**Computed elastic constant C11, Young's modulus and minimum direct gap for crystals of space group I4_1/amd**

The table reports elastic constant C11, Young's modulus and minimum direct gap for 6 crystals of space group I4_1/amd. These values were not measured but calculated, with r2SCAN in the unnamed code. No calculation is required for the mean atomic mass, which is determined by the formula.

| crystal | C11 (GPa) | mean atomic mass (u) | Young's modulus (GPa) | minimum direct gap (eV) |
|---|---|---|---|---|
| SrWO4 | 132.7 | 55.91 | 62.45 | 5.1 |
| TaAlO4 | 509.0 | 45.32 | 273.15 | 4.4 |
| TaGaO4 | 461.5 | 52.44 | 230.42 | 4.2 |
| TaBO4 | 599.9 | 42.63 | 432.12 | 4.1 |
| WPbO4 | 116.4 | 75.84 | 45.87 | 4.0 |
| SnO2 | 322.5 | 50.24 | 149.76 | 2.7 |

Ordering the table by elastic constant C11 reproduces the order by Young's modulus exactly. In the sequence TaBO4 432.12 GPa, TaAlO4 273.15 GPa, TaGaO4 230.42 GPa, only one element changes, moving down its group, and the Young's modulus decreases throughout. Averaged over the 3 crystals that contain tantalum, the Young's modulus is 311.90 GPa. For the other crystals, the average is 86.03 GPa.